**Computed formation energy and mean nearest-neighbour distance of crystals that contain tungsten**

For 10 crystals that contain tungsten we calculated the formation energy and mean nearest-neighbour distance with optB86b-vdW in VASP, and the table collects the results.

| crystal | structure | formation energy (eV/atom) | mean nearest-neighbour distance (Å) |
|---|---|---|---|
| WO3 | P4/nmm | −2.295 | 1.838 |
| W2MoC3 | R32 | −0.236 | 2.198 |
| Ta2W3C5 | P-6m2 | −0.257 | 2.210 |
| TiAlWC | P-3m1 | −0.419 | 2.277 |
| WMoS4 | P-3m1 | −1.022 | 2.411 |
| WAsBr | P-6m2 | 0.034 | 2.611 |
| Ti4AlW2Sn | R-3m | −0.230 | 2.720 |
| W3Mo2 | R-3m | −0.004 | 2.732 |
| Ta3W5 | Im-3m | −0.102 | 2.780 |
| ZrTaW | Imma | −0.067 | 2.859 |

As a rough pattern, crystals with a larger mean nearest-neighbour distance also tend to have a higher formation energy, though not every pair follows it. One pair that breaks the pattern is WMoS4 and W2MoC3. The mean nearest-neighbour distance of WMoS4 is 2.411 Å and that of W2MoC3 is 2.198 Å, yet the formation energy of WMoS4, −1.022 eV/atom, is lower than the −0.236 eV/atom of W2MoC3. The formation energy spans from −2.295 eV/atom for WO3 up to 0.034 eV/atom for WAsBr.